Here are 10 crystals of space group P4/mbm. The columns show formation energy, mean nearest-neighbour distance and density. These are calculated values. The method is PBEsol, and the program is the unnamed code. The atomic mass column needs no calculation. The formula fixes it.

<table>
<tr><th>crystal</th><th>formation energy (eV/atom)</th><th>mean nearest-neighbour distance (Å)</th><th>mean atomic mass (u)</th><th>density (g/cm³)</th></tr>
<tr><td>In2TeS</td><td>-0.335</td><td>2.73</td><td>97</td><td>5.87</td></tr>
<tr><td>Mo3B2</td><td>-0.432</td><td>2.19</td><td>62</td><td>9.18</td></tr>
<tr><td>La2InNi2</td><td>-0.434</td><td>2.78</td><td>102</td><td>7.86</td></tr>
<tr><td>La2CdPd2</td><td>-0.726</td><td>2.90</td><td>121</td><td>8.44</td></tr>
<tr><td>Hf3Ge2</td><td>-0.773</td><td>2.68</td><td>136</td><td>12.34</td></tr>
<tr><td>Zr2TaGe2</td><td>-0.800</td><td>2.64</td><td>102</td><td>9.43</td></tr>
<tr><td>Hf2TaSi2</td><td>-0.852</td><td>2.56</td><td>119</td><td>11.74</td></tr>
<tr><td>Zr2TaSi2</td><td>-0.906</td><td>2.58</td><td>84</td><td>8.09</td></tr>
<tr><td>Ti2IrSi2</td><td>-0.965</td><td>2.45</td><td>69</td><td>7.95</td></tr>
<tr><td>BaSe3</td><td>-1.051</td><td>2.83</td><td>94</td><td>6.00</td></tr>
</table>

The mean atomic mass and the formation energy show no clear relation in this table. Among these crystals, In2TeS has the highest formation energy. BaSe3 has the lowest one.